Here 9 films with (001) faces are set side by side by their work function and density of states near the Fermi level. Every value was computed with PW91 using Quantum ESPRESSO 7.5. Before these calculations, the crystal structures had been relaxed with a different method, PBEsol.

```
crystal,crystal structure,film,work function (eV),DOS within 0.2 eV of the Fermi level (states/eV per atom)
Zr2Ag(001),I4/mmm,11.9 Å,3.9,1.34
WMo(001),Pmmm,4.4 Å,4.5,1.01
SnSb(001),rock salt,15.2 Å,4.2,0.51
Ga2Cu(001),P4/mmm,5.8 Å,4.4,0.49
ZrN(001),rock salt,4.6 Å,2.6,0.48
HfN(001),rock salt,6.7 Å,2.3,0.33
AlPt(001),P2_13,9.7 Å,4.5,0.33
ScB12(001),Fm-3m,7.4 Å,5.3,0.24
ScP(001),rock salt,10.5 Å,4.4,0.13
```

The largest work function in the table belongs to ScB12(001), at 5.3 eV, while HfN(001) sits at the other end with 2.3 eV. No consistent relation between the density of states near the Fermi level and the work function emerges from these values.